This table covers 14 phosphorus vacancies in crystals that contain phosphorus. For each it gives maximum shift of a host atom and outward shift of the neighbours, as calculated with PET-MAD-S 1.6 using UPET 0.3.1.

<table>
<tr><th>crystal</th><th>crystal structure</th><th>defect</th><th>max. shift of a host atom (Å)</th><th>mean outward shift of neighbours (Å)</th></tr>
<tr><td>Ca3Ag3AsP2</td><td>P-6</td><td>P vacancy (next to 6 Ag and 3 Ca), cell of 26 atoms</td><td>0.1</td><td>-0.083</td></tr>
<tr><td>Sc7P3</td><td>P6_3mc</td><td>P vacancy, cell of 39 atoms</td><td>0.2</td><td>-0.039</td></tr>
<tr><td>Al2InPN2</td><td>P3m1</td><td>P vacancy, cell of 23 atoms</td><td>0.3</td><td>-0.162</td></tr>
<tr><td>GaB5PN5</td><td>P3m1</td><td>P vacancy, cell of 47 atoms</td><td>0.3</td><td>-0.141</td></tr>
<tr><td>Ca2Be4As3P</td><td>Cm</td><td>P vacancy, cell of 49 atoms</td><td>0.4</td><td>0.015</td></tr>
<tr><td>CuSi2P3</td><td>P3m1</td><td>P vacancy (next to 1 Cu and 3 Si), cell of 23 atoms</td><td>0.4</td><td>-0.146</td></tr>
<tr><td>SrPd2AsP</td><td>I4mm</td><td>P vacancy, cell of 24 atoms</td><td>0.4</td><td>0.319</td></tr>
<tr><td>Al5GaP6</td><td>Pm</td><td>P vacancy (site 6 of 6), cell of 23 atoms</td><td>0.5</td><td>-0.095</td></tr>
<tr><td>Ga4In3As2P5</td><td>Cm</td><td>P vacancy (site 3 of 5), cell of 27 atoms</td><td>0.5</td><td>-0.136</td></tr>
<tr><td>In5Sb2P3</td><td>R3m</td><td>P vacancy (site 3 of 3), cell of 29 atoms</td><td>0.5</td><td>-0.228</td></tr>
<tr><td>AlGaIn2As2P2</td><td>Cm</td><td>P vacancy (next to 1 Al, 2 Ga and 1 In), cell of 31 atoms</td><td>0.6</td><td>0.077</td></tr>
<tr><td>GaIn2As2P</td><td>P3m1</td><td>P vacancy, cell of 23 atoms</td><td>0.7</td><td>-0.066</td></tr>
<tr><td>Au2PbP2</td><td>Cmcm</td><td>P vacancy, cell of 29 atoms</td><td>1.6</td><td>-0.018</td></tr>
<tr><td>Al3In3Sb2AsP3</td><td>Pmm2</td><td>P vacancy (next to 3 Al and 1 In), cell of 47 atoms</td><td>2.6</td><td>-0.478</td></tr>
</table>

At 2.6 Å, the maximum shift of a host atom of the P vacancy in Al3In3Sb2AsP3 is the largest here. The maximum shift of a host atom of the P vacancy in Ca3Ag3AsP2, 0.1 Å, is the smallest. Knowing the maximum shift of a host atom of a crystal here says little about its outward shift of the neighbours.